### Computed defect formation energy, maximum shift of a host atom, outward shift of the neighbours and gap between filled and empty levels in sulfur vacancies

For 8 sulfur vacancies, the defect formation energy, maximum shift of a host atom, outward shift of the neighbours and gap between filled and empty levels were calculated with PBEsol, using Quantum ESPRESSO. The values are collected below.

| crystal | crystal structure | defect | defect formation energy (eV) | max. shift of a host atom (Å) | mean outward shift of neighbours (Å) | gap between filled and empty levels (eV) |
|---|---|---|---|---|---|---|
| HfSiS | P4/nmm | S vacancy, cell of 23 atoms | 3.69 | 0.1 | 0.010 | 0.000 |
| Pb5Se2S3 | R-3m | S vacancy (site 1 of 2), cell of 29 atoms | 2.07 | 0.1 | -0.065 | 0.178 |
| ZnS | P6_3mc | S vacancy (site 1 of 4), cell of 47 atoms | 3.63 | 0.6 | -0.281 | 1.980 |
| Cd3SeS2 | P31m | S vacancy (site 2 of 2), cell of 35 atoms | 2.51 | 0.6 | -0.243 | 1.411 |
| CdS | wurtzite | S vacancy, cell of 35 atoms | 1.52 | 0.7 | -0.397 | 1.657 |
| Cd3Hg3Se4S2 | P3m1 | S vacancy (next to 4 Cd), cell of 35 atoms | 2.78 | 0.8 | -0.346 | 0.062 |
| LiHS | Pmc2_1 | S vacancy (site 2 of 2), cell of 23 atoms | 2.26 | 1.6 | -1.580 | 3.443 |
| CrAuS2 | R-3m | S vacancy, cell of 31 atoms | 2.36 | 1.8 | -0.467 | 0.293 |

The outward shift of the neighbours and the maximum shift of a host atom tend to run against each other. A larger outward shift of the neighbours usually comes with a smaller maximum shift of a host atom. The S vacancy in Cd3Hg3Se4S2 and the S vacancy in CdS go the other way. Although the outward shift of the neighbours of the S vacancy in Cd3Hg3Se4S2 is larger (-0.346 Å versus -0.397 Å), its maximum shift of a host atom of 0.8 Å is larger than the 0.7 Å found for the S vacancy in CdS. The outward shift of the neighbours ranges from -1.580 Å for the S vacancy in LiHS up to 0.010 Å for the S vacancy in HfSiS.

Each defect is neutral, and its energy assumes that atoms are exchanged with the pure elements.